For 7 crystals of space group C2/m, formation energy and band gap were calculated with VASP 6.6.1 at the PBE+D3(BJ) level, and the results are collected below. The mean atomic mass is not a calculated result but follows from the formula.

```
crystal	formation energy (eV/atom)	mean atomic mass (u)	band gap (eV)
Bi4Se5S	-0.414	126.28	0.15
ZrHfN2Cl2	-1.970	61.44	1.96
ZrTi2SnTe8	-0.544	110.54	0.00
PtSnSe4	-0.372	104.95	0.00
HfPt2Se6	-0.643	115.83	0.17
NbTe2	-0.466	116.04	0.00
ZrSnN2Cl2	-1.085	51.47	1.29
```

As a rule, a larger band gap goes along with a lower formation energy in this table. Against this trend, Bi4Se5S has a larger band gap than ZrTi2SnTe8 (0.15 eV and 0.00 eV), but its formation energy of -0.414 eV/atom is higher than the -0.544 eV/atom of ZrTi2SnTe8. For the rest of the table the mean band gap is 0.08 eV, whereas the 3 crystals that contain zirconium average 1.08 eV.